This memo reports density of states near the Fermi level, formation energy and density for 9 crystals that contain antimony. All values come from rSCAN calculations in VASP.

```json
[
  {"crystal": "AlBSbAs (R3m)", "DOS within 0.2 eV of the Fermi level (states/eV per atom)": 0.140, "formation energy (eV/atom)": 0.28, "density (g/cm³)": 4.583},
  {"crystal": "AlBSbAs (P3m1)", "DOS within 0.2 eV of the Fermi level (states/eV per atom)": 0.181, "formation energy (eV/atom)": 0.29, "density (g/cm³)": 4.629},
  {"crystal": "AlIn2Sb2N (I-4m2)", "DOS within 0.2 eV of the Fermi level (states/eV per atom)": 0.192, "formation energy (eV/atom)": 0.05, "density (g/cm³)": 5.545},
  {"crystal": "AlInSbN (R3m)", "DOS within 0.2 eV of the Fermi level (states/eV per atom)": 0.201, "formation energy (eV/atom)": -0.11, "density (g/cm³)": 5.329},
  {"crystal": "Ga2SbAs3 (P3m1)", "DOS within 0.2 eV of the Fermi level (states/eV per atom)": 0.263, "formation energy (eV/atom)": -0.13, "density (g/cm³)": 5.042},
  {"crystal": "WMoSb2 (P-6m2)", "DOS within 0.2 eV of the Fermi level (states/eV per atom)": 0.425, "formation energy (eV/atom)": 0.47, "density (g/cm³)": 11.050},
  {"crystal": "NiSb (rock salt)", "DOS within 0.2 eV of the Fermi level (states/eV per atom)": 0.616, "formation energy (eV/atom)": 0.04, "density (g/cm³)": 8.451},
  {"crystal": "TiNiSb (half-Heusler)", "DOS within 0.2 eV of the Fermi level (states/eV per atom)": 0.935, "formation energy (eV/atom)": -0.56, "density (g/cm³)": 7.358},
  {"crystal": "Ta6AlSb (Pm-3)", "DOS within 0.2 eV of the Fermi level (states/eV per atom)": 1.104, "formation energy (eV/atom)": -0.15, "density (g/cm³)": 14.292}
]
```

Ta6AlSb has the highest density in the table, at 14.292 g/cm³, and AlBSbAs (R3m) the lowest, at 4.583 g/cm³. Crystals with a higher density mostly have a higher density of states near the Fermi level as well. One exception is AlIn2Sb2N compared with Ga2SbAs3. Its density is higher (5.545 g/cm³ against 5.042 g/cm³), while its density of states near the Fermi level is lower (0.192 states/eV per atom against 0.263 states/eV per atom). TiNiSb and WMoSb2 form another counterexample. WMoSb2 carries the higher density of the two, 11.050 g/cm³ to 7.358 g/cm³, yet WMoSb2 ends up with a lower density of states near the Fermi level, 0.425 states/eV per atom versus 0.935 states/eV per atom. The 3 crystals that contain arsenic have a mean density of 4.751 g/cm³, the others 8.671 g/cm³.